The table gives calculated values of the Debye temperature and mean nearest-neighbour distance for 14 crystals of space group Pm that contain tin. The calculations were done in MACE with MACE-MPA-0. The mean atomic mass in the table is not a result of the calculations. It follows directly from the formula of each crystal.

```
crystal        mean atomic mass (u)  elastic Debye temperature (K)  mean nearest-neighbour distance (Å)
TiSi2SnO8                      29.2                         798.88                                1.860
ZrSi2SnO8                      32.8                         702.32                                1.877
HfSi2SnO8                      40.1                         660.83                                1.872
Si2SnPbO8                      42.5                         581.68                                1.891
Si2SnN4                        33.0                         556.26                                1.780
Si6SnC                         37.4                         439.69                                2.173
ZrSi4Sn3S2O14                  35.3                         406.37                                1.747
NiCu2Sn                        76.1                         305.12                                2.616
Cu5AgSn2                       82.9                         235.19                                2.662
Cu2AgPd3Sn2                    99.0                         223.23                                2.748
Cd3Ni2Pt2Sn3                  120.1                         207.38                                2.672
CuAg2Sn                        99.5                         181.74                                2.840
GeSnBiSb3Te8                  127.6                         130.00                                3.005
Mg2In2HgSn                     99.6                         112.71                                3.100
```

The Debye temperature ranges from 112.71 K for Mg2In2HgSn up to 798.88 K for TiSi2SnO8. When the crystals are compared, those with a higher mean atomic mass usually show a lower Debye temperature, though there may be exceptions. An exception is Si2SnPbO8: its mean atomic mass is higher than that of ZrSi4Sn3S2O14 (42.5 u against 35.3 u), yet its Debye temperature is higher (581.68 K against 406.37 K). The series TiSi2SnO8 798.88 K, ZrSi2SnO8 702.32 K, HfSi2SnO8 660.83 K changes only one element, which moves down a group of the periodic table. The Debye temperature decreases at each step.

The calculations describe the crystals as they would be, but they do not show whether all of them can be made. Some exist only on paper.